### Formation energy and minimum direct gap of crystals of space group I4/m

For 12 crystals of space group I4/m, this entry gives formation energy and minimum direct gap as obtained from PBE calculations in VASP. Being fixed by the formula, the mean atomic mass is listed for reference and was not calculated.

| crystal | mean atomic mass (u) | formation energy (eV/atom) | minimum direct gap (eV) |
|---|---|---|---|
| Sr2ZrHfO6 | 54.1 | -3.36 | 3.9 |
| Sr2TaBiO6 | 66.1 | -2.53 | 2.7 |
| Ca2ScTaO6 | 40.2 | -3.18 | 3.6 |
| ZrTiPb2O6 | 64.9 | -2.39 | 2.3 |
| Mg2ZrTiO6 | 28.4 | -2.75 | 2.5 |
| HfPbO3 | 86.7 | -2.53 | 2.5 |
| Ga2Te5 | 111.1 | -0.24 | 1.0 |
| Ca2HfSnO6 | 47.3 | -2.78 | 4.0 |
| Ca2TiSnO6 | 34.3 | -2.67 | 2.9 |
| Sr2GaSbO6 | 46.3 | -2.21 | 1.3 |
| Li6NCl3 | 16.2 | -1.24 | 2.6 |
| Ca2ZrSnO6 | 38.6 | -2.74 | 4.1 |

Ca2ZrSnO6 shows the largest minimum direct gap in the table (4.1 eV), while Ga2Te5 shows the smallest (1.0 eV). A higher formation energy goes, on the whole, with a smaller minimum direct gap.

Against the trend, Ca2ZrSnO6 combines a higher formation energy than Ca2ScTaO6 (-2.74 eV/atom versus -3.18 eV/atom) with a larger minimum direct gap (4.1 eV versus 3.6 eV). A mean minimum direct gap of 3.6 eV holds for the 4 crystals that contain calcium. For the remaining crystals it is 2.4 eV.